Crystals of space group Imm2: minimum optical phonon frequency and bulk modulus

The table below lists minimum optical phonon frequency and bulk modulus for 9 crystals of space group Imm2, calculated with PET-OMAD-S in UPET. The mean atomic mass column is derived from the formula and was not calculated.

```
crystal	min. optical phonon at Γ (cm⁻¹)	bulk modulus (GPa)	mean atomic mass (u)
AlNiCu	170.3	152	49.7
Al2BAsP2	132.8	94	33.6
Ga2InP3	70.7	73	57.9
Ga5SbAs4	55.4	60	77.0
Ga2InAs3	53.3	59	79.8
Al2In3Sb3P2	32.2	54	82.6
Al2InSb2As	51.1	51	81.2
Ga2InSb3	40.8	45	103.3
NbAs2PI2	27.9	20	87.9
```

Minimum optical phonon frequency generally follows bulk modulus: crystals whose bulk modulus is higher mostly have a higher minimum optical phonon frequency. Compare Al2In3Sb3P2 and Al2InSb2As: Al2In3Sb3P2 has the higher bulk modulus (54 GPa, 51 GPa), yet its minimum optical phonon frequency of 32.2 cm⁻¹ is lower than that of Al2InSb2As, 51.1 cm⁻¹.

The highest bulk modulus in the table belongs to AlNiCu at 152 GPa, the lowest to NbAs2PI2 at 20 GPa. Of the crystals, 4 contain aluminium. Their bulk modulus averages 88 GPa, against 51 GPa for the remainder.

Some of these crystals exist only on paper. Calculations of this kind cannot show whether all of them can be made.